Computed values for films with (001) faces that contain oxygen: band gap, electron affinity and ionisation energy

Calculated with HSE06 in VASP, the band gap, electron affinity and ionisation energy of 10 films with (001) faces that contain oxygen are set out below. All crystal structures were relaxed beforehand with PBE.

```
crystal	crystal structure	film	band gap (eV)	electron affinity (eV)	ionisation energy (eV)
HfTiO4(001)	P2/c	7.7 Å	3.8	3.30	7.10
BiVO4(001)	I4_1/a	11.8 Å	3.5	4.70	8.16
HfO2(001)	I4_1/amd	7.9 Å	5.2	1.71	6.95
ZrTiO4(001)	P2_1	10.3 Å	3.9	1.37	5.25
Ba2TiO4(001)	I4/mmm	20.2 Å	3.2	0.98	4.14
HfSi2O6(001)	–	8 Å, Hf at the surface	2.1	1.44	3.59
Mg2ZnO3(001)	–	9 Å, Mg at the surface	2.8	2.70	5.45
NaLuO2(001)	I4_1/amd	5.0 Å	4.1	1.51	5.60
Li2HIO(001)	Pnma	9.9 Å	4.7	1.76	6.49
NaBiO2(001)	C2/c	4.8 Å	3.5	2.10	5.59
```

- The highest ionisation energy in the table belongs to BiVO4(001), at 8.16 eV, and the lowest to HfSi2O6(001), at 3.59 eV.
- Where the electron affinity is larger, the ionisation energy is generally higher too.
- Mg2ZnO3(001) is an exception: its electron affinity is larger than that of HfO2(001) (2.70 eV against 1.71 eV), yet its ionisation energy is lower (5.45 eV against 6.95 eV).